Formation energy, effective electron mass, volume per atom and density across crystals that contain indium

The table below covers 9 crystals that contain indium. The formation energy, effective electron mass, volume per atom and density in it were calculated with r2SCAN, using VASP 6.6.1.

| crystal | formation energy (eV/atom) | electron mass (mₑ) | volume per atom (Å³) | density (g/cm³) |
|---|---|---|---|---|
| Mg4GaInAg2S8 (Amm2) | −1.1301 | 0.24 | 22.8 | 3.437 |
| AlGa2InSb4 (P-42m) | −0.2248 | 0.04 | 30.5 | 5.220 |
| ZnIn4CdS8 (F-43m) | −0.8123 | 0.14 | 22.4 | 4.727 |
| CaIn2O4 (spinel) | −2.2734 | 0.31 | 14.4 | 5.505 |
| AlIn4As5 (R3m) | −0.4204 | 0.03 | 27.3 | 5.233 |
| Al5In3N8 (P3m1) | −0.9794 | 0.25 | 12.3 | 5.001 |
| AlIn3O6 (R3) | −2.1901 | 0.24 | 11.6 | 6.711 |
| ScIn2BN4 (P3m1) | −0.4187 | 0.21 | 13.1 | 5.401 |
| CsRbLiInCl6 (R3m) | −1.9332 | 0.82 | 27.5 | 3.342 |

If you sort by effective electron mass, the formation energy mostly goes down, so a larger effective electron mass tends to come with a lower formation energy. If you compare Al5In3N8 with AlIn3O6, it goes against the trend. Al5In3N8 has the larger effective electron mass (0.25 mₑ against 0.24 mₑ), and still its formation energy (−0.9794 eV/atom) is higher than that of AlIn3O6 (−2.1901 eV/atom).